This table holds calculated minimum direct gaps for 16 crystals that contain lutetium. The method was WC, and the program FLEUR. The structures used were those relaxed previously with r2SCAN, a separate method. The mean atomic mass requires no calculation of the kind described here. It is fixed by the formula.

| crystal | minimum direct gap (eV) | mean atomic mass (u) |
|---|---|---|
| LuAlO3 (Imma) | 4.47 | 50.0 |
| LuAlO3 (R-3c) | 5.09 | 50.0 |
| LiLuO2 (I4_1/amd) | 3.91 | 53.5 |
| Lu2BeP2S (P-6m2) | 1.33 | 75.5 |
| NaLuS2 (R-3m) | 3.12 | 65.5 |
| Lu2YSc3O9 (P3m1) | 3.80 | 47.8 |
| LuAl2BiO6 (P4/mmm) | 3.07 | 53.4 |
| Lu2CdS4 (spinel) | 0.99 | 84.4 |
| LuSiO (R-3m) | 0.99 | 73.0 |
| LuYO3 (R-3c) | 2.99 | 62.4 |
| LuScIn2N4 (P2/m) | 1.90 | 63.2 |
| LaLuAl2O6 (P-3m1) | 3.64 | 46.4 |
| LaLuO3 (R-3c) | 3.78 | 72.4 |
| LuNbO4 (P-4m2) | 1.98 | 55.3 |
| Lu3NbO7 (Cmmm) | 2.59 | 66.3 |
| LaLuO3 (P-6m2) | 2.10 | 72.4 |

Lu2YSc3O9 and LaLuO3 (R-3c) have nearly the same minimum direct gap (3.80 eV and 3.78 eV) but clearly different values of mean atomic mass (47.8 u and 72.4 u). As a tendency, the crystals whose minimum direct gap is larger show a lower mean atomic mass.

An exception is found in LaLuO3 (R-3c) and LuNbO4: the minimum direct gap of LaLuO3 (R-3c) is larger (3.78 eV against 1.98 eV), but its mean atomic mass of 72.4 u is higher than the 55.3 u of LuNbO4. The mean minimum direct gap is 4.07 eV among the 4 crystals that contain aluminium and 2.46 eV among the remainder.